For 6 crystals of the WC type I calculated the mean nearest-neighbour distance, lattice parameter c and Fermi velocity with LDA, using CP2K 2026.2. The results are in the table.

```
crystal  mean nearest-neighbour distance (Å)  c (Å)  mean Fermi velocity (×10⁵ m/s)
PbBi                                   3.389  5.891                            11.9
PbSb                                   3.314  5.779                            11.7
PbAs                                   3.208  5.227                             9.9
MoGe                                   2.536  3.525                             4.4
MnFe                                   2.383  3.857                             3.6
FeCo                                   2.371  3.842                             2.6
```

Ordering the table by mean nearest-neighbour distance gave the same sequence as ordering it by Fermi velocity, without a single exception. With only one element replaced by the next one down its group, the mean nearest-neighbour distance went up each time (PbAs 3.208 Å, PbSb 3.314 Å, PbBi 3.389 Å).